How crystals that contain molybdenum compare in elastic constant C11 and formation energy

For 9 crystals that contain molybdenum, we calculated the elastic constant C11 and formation energy. The calculations used PET-OMat-S+D3(BJ) and were carried out in UPET.

| crystal | C11 (GPa) | formation energy (eV/atom) |
|---|---|---|
| WMoSe2S2 (P-6m2) | 202.89 | -0.776 |
| WMoTe2Se2 (P-6m2) | 156.59 | -0.358 |
| Mo4Te4Se3S (P3m1) | 151.11 | -0.488 |
| Mo2TeSeS2 (R3m) | 180.40 | -0.713 |
| MoTeS (R3m) | 188.83 | -0.603 |
| WMoTe4 (P-6m2) | 127.09 | -0.181 |
| Mo4Te3Se4S (P3m1) | 160.19 | -0.544 |
| WMo3Se2S6 (P-6m2) | 208.58 | -0.891 |
| W2Mo2Te3Se5 (P3m1) | 156.90 | -0.434 |

Look down the table, and a pattern appears. A higher elastic constant C11 generally goes with a lower formation energy. The tendency does not hold for WMoTe2Se2 and Mo4Te4Se3S. Of the two, WMoTe2Se2 has the higher elastic constant C11, at 156.59 GPa compared with 151.11 GPa. But its formation energy of -0.358 eV/atom is higher than the -0.488 eV/atom of Mo4Te4Se3S. Among the crystals, 6 contain sulfur. Their mean elastic constant C11 is 182.00 GPa, compared with 146.86 GPa for the others.